The table below lists the maximum gap near the Fermi level and distance to the site's neighbours of 9 point defects in crystals that contain aluminium. All values were calculated with LAK in VASP.

| crystal | crystal structure | defect | max. gap near the Fermi level (eV) | mean distance to neighbours (Å) |
|---|---|---|---|---|
| MgAl2O4 | R3m | N-doped, cell of 28 atoms | 4.18 | 1.980 |
| AlCl3 | – | 25% Ge, sheet | 3.61 | 2.476 |
| Al5GaN6 | Cm | 16.7% C | 3.20 | 2.000 |
| Sc2Al3GaN6 | Amm2 | O-doped, cell of 24 atoms | 2.55 | 2.219 |
| ScAl2InN4 | R-3m | 12.5% Si | 1.96 | 2.014 |
| Al4AsP3 | P-4m2 | 12.5% Ge, +1.5% biaxial strain in the (001) plane | 1.63 | 2.520 |
| Al3GaSb2P2 | P-4m2 | C-doped, cell of 32 atoms | 0.93 | 2.054 |
| Al5InSb6 | Pm | Sn-doped, cell of 24 atoms | 0.45 | 2.934 |
| AlIn4As5 | R3m | 25% Cd | 0.25 | 2.697 |

The distance to the site's neighbours ranges from 1.980 Å for N-doped MgAl2O4 to 2.934 Å for Sn-doped Al5InSb6. When we compare distance to the site's neighbours and maximum gap near the Fermi level, we find that they tend to move in opposite directions: a larger distance to the site's neighbours mostly goes with a smaller maximum gap near the Fermi level. The tendency does not hold for every pair. Compare AlCl3 with 25% Ge and ScAl2InN4 with 12.5% Si: AlCl3 with 25% Ge has the larger distance to the site's neighbours (2.476 Å against 2.014 Å), while its maximum gap near the Fermi level is larger (3.61 eV against 1.96 eV).